# Oxygen vacancies in crystals that contain oxygen: defect formation energy and maximum atomic spin moment

The table below holds calculated values of defect formation energy and maximum atomic spin moment for 9 oxygen vacancies in crystals that contain oxygen. All of them come from r2SCAN runs in VASP 6.6.1.

| crystal | crystal structure | defect | defect formation energy (eV) | max. spin moment of an atom (μB) |
|---|---|---|---|---|
| Mn2O3 | Ia-3 | O vacancy, cell of 39 atoms | 3.7 | 4.0 |
| Ba3FeBi2O9 | P-3m1 | O vacancy (next to 1 Fe), cell of 29 atoms | 1.5 | 3.8 |
| Ba2FeBiO6 | Fm-3m | O vacancy, cell of 29 atoms | 1.0 | 3.4 |
| CrGaO3 | R3c | O vacancy, cell of 39 atoms | 5.3 | 3.0 |
| CrAg2O2 | P-3m1 | O vacancy, cell of 34 atoms | 4.3 | 2.9 |
| LiRuBi2O6 | P2_1/c | O vacancy (4-fold site), cell of 39 atoms | 3.2 | 1.9 |
| BaCoO3 | P6_3/mmc | O vacancy, cell of 29 atoms | 2.1 | 1.8 |
| HfTi2VO8 | Pm | O vacancy (site 6 of 8), cell of 23 atoms | 6.1 | 1.0 |
| MgCuO3 | R-3 | O vacancy, cell of 39 atoms | 0.4 | 0.7 |

The O vacancy in Mn2O3 has the largest maximum atomic spin moment in the table, 4.0 μB, and the O vacancy in MgCuO3 the smallest, 0.7 μB. The maximum atomic spin moment and the defect formation energy show no clear relation in this table. All defects here are neutral. Their energies assume that atoms are exchanged with the pure elements.